**Crystals that contain cobalt: mean nearest-neighbour distance and net spin moment per atom**

We calculate the mean nearest-neighbour distance and net spin moment per atom of 14 crystals that contain cobalt with PBEsol, using VASP, and collect the values in the table below.

```
crystal	mean nearest-neighbour distance (Å)	net moment per atom (μB)
Ta4CoRu (P4/mmm)	2.576	0.066
Ti2CoCu (P4/mmm)	2.566	0.092
CoNi2Rh3 (R32)	2.558	0.884
Fe5Co3Pt2 (P4/mmm)	2.484	1.980
Mn2CoNi4Pt (Pmm2)	2.483	1.111
MnCoNi5Pt (Immm)	2.471	1.086
SmCo2Ge2 (I4/mmm)	2.467	1.167
Fe3CoNi4 (Pm)	2.436	1.435
Co2Pd2SiGe (P-6m2)	2.429	0.169
InFe2Co4Si (R-3m)	2.362	1.290
MnCoS (P4/nmm)	2.276	1.308
Fe2CoPdB4 (Pm)	1.953	0.138
ZnCoO3 (R-3)	1.880	0.200
Co2SiO4 (spinel)	1.772	0.857
```

We find no clear connection between the mean nearest-neighbour distance and the net spin moment per atom of these crystals. The net spin moment per atom is largest for Fe5Co3Pt2, at 1.980 μB, and smallest for Ta4CoRu, at 0.066 μB.